# Static permittivity and elastic constant C13 of crystals of space group P-3m1

The table lists the static permittivity and elastic constant C13 of 8 crystals of space group P-3m1, calculated with PBEsol in the unnamed plane-wave code.

```json
[
  {"crystal": "Ba3Zr2TiO9", "static relative permittivity": 96.5, "C13 (GPa)": 104},
  {"crystal": "Sc2AlN3", "static relative permittivity": 37.3, "C13 (GPa)": 97},
  {"crystal": "Ca2ZnO3", "static relative permittivity": 22.6, "C13 (GPa)": 80},
  {"crystal": "Y2S3", "static relative permittivity": 20.5, "C13 (GPa)": 60},
  {"crystal": "Sr3SeS2", "static relative permittivity": 11.5, "C13 (GPa)": 34},
  {"crystal": "SrCaO2", "static relative permittivity": 14.8, "C13 (GPa)": 33},
  {"crystal": "Mg3P2", "static relative permittivity": 21.3, "C13 (GPa)": 33},
  {"crystal": "Cs5RbF6", "static relative permittivity": 9.5, "C13 (GPa)": 21}
]
```

- Crystals with a higher static permittivity mostly have a higher elastic constant C13 as well.
- The trend fails for Mg3P2 against Sr3SeS2: Mg3P2 leads in static permittivity (21.3 against 11.5), but its elastic constant C13 is lower (33 GPa against 34 GPa).
- Ba3Zr2TiO9 tops the table in elastic constant C13 with 104 GPa. Cs5RbF6 sits at the bottom with 21 GPa.